Calculations with PBEsol in Quantum ESPRESSO give the volume per atom, maximum atomic spin moment and density shown here. The set holds 9 crystals of space group Cm. Mean atomic mass needs no calculation. The formula alone gives it.

```
crystal    volume per atom (Å³)  max. spin moment of an atom (μB)  mean atomic mass (u)  density (g/cm³)
NaTiV2O6                   11.9                              1.13                    27            3.744
Mn2MoSiO7                  12.2                              3.82                    31            4.268
MnZnTe2                    28.6                              4.05                    94            5.444
MnCdTe2                    31.8                              4.12                   106            5.511
VW2MoO10                   12.8                              0.61                    48            6.268
MnHgTe2                    31.9                              4.10                   128            6.642
Mn3InAuO8                  11.0                              2.44                    47            7.017
Co2Ni                      10.4                              1.74                    59            9.418
CoNi2Ag3                   13.8                              1.83                    83           10.017
```

- The largest maximum atomic spin moment belongs to MnCdTe2 (4.12 μB). The smallest maximum atomic spin moment belongs to VW2MoO10 (0.61 μB).
- As a rule, a larger maximum atomic spin moment goes with a larger volume per atom. Some crystals may not follow it.
- Not every crystal fits. Mn3InAuO8 has a larger maximum atomic spin moment than VW2MoO10 (2.44 μB against 0.61 μB), but a smaller volume per atom (11.0 Å³ against 12.8 Å³).
- A mean maximum atomic spin moment of 3.71 μB holds for the 5 crystals that contain manganese. The remaining crystals average 1.33 μB.
- In the series MnZnTe2 4.05 μB, MnCdTe2 4.12 μB, MnHgTe2 4.10 μB, only one element is replaced, down the same group. The maximum atomic spin moment goes up at some steps and down at others.